Density of states near the Fermi level and distance to the site's neighbours calculated for point defects in crystals that contain titanium

Listed below are 8 point defects in crystals that contain titanium together with their density of states near the Fermi level and distance to the site's neighbours. These quantities were computed at the r2SCAN level, and the unnamed code was used for all calculations.

| crystal | crystal structure | defect | DOS within 0.4 eV of the Fermi level (states/eV per atom) | mean distance to neighbours (Å) |
|---|---|---|---|---|
| HfTiW2Si4 | Pm | As-doped, cell of 32 atoms | 0.49 | 2.66 |
| TiNb4N5 | I4/mmm | W-doped, cell of 50 atoms | 0.41 | 2.20 |
| Ti3IrSi4 | Pm | 12.5% Bi | 0.55 | 2.92 |
| Ti | P6/mmm | Mn-doped, cell of 36 atoms | 1.06 | 2.80 |
| Ti2TaSe6 | – | 5.56% P, sheet | 0.38 | 2.39 |
| Zr2HfTi2N5 | C2/m | 25% Ta | 0.37 | 2.21 |
| HfTi2N3 | P2/m | 16.7% C | 0.38 | 2.19 |
| HfTi7Si8 | Pm | 6.25% Al | 0.38 | 2.64 |

Among the crystals considered, Ti3IrSi4 with 12.5% Bi has the largest distance to the site's neighbours, at 2.92 Å, while the smallest distance to the site's neighbours, 2.19 Å, is obtained for HfTi2N3 with 16.7% C. In most cases, the density of states near the Fermi level is higher where the distance to the site's neighbours is larger. Contrary to this tendency, Ti2TaSe6 with 5.56% P has a larger distance to the site's neighbours than W-doped TiNb4N5 (2.39 Å against 2.20 Å), while its density of states near the Fermi level is lower (0.38 states/eV per atom against 0.41 states/eV per atom). The trend is not followed by Zr2HfTi2N5 with 25% Ta and HfTi2N3 with 16.7% C either. With 2.21 Å, Zr2HfTi2N5 with 25% Ta has the larger distance to the site's neighbours of the two (compared with 2.19 Å for HfTi2N3 with 16.7% C), but its density of states near the Fermi level of 0.37 states/eV per atom is lower than that of HfTi2N3 with 16.7% C, 0.38 states/eV per atom. Averaged over the 3 crystals that contain nitrogen, the distance to the site's neighbours is 2.20 Å. For the rest of the table, the average is 2.68 Å.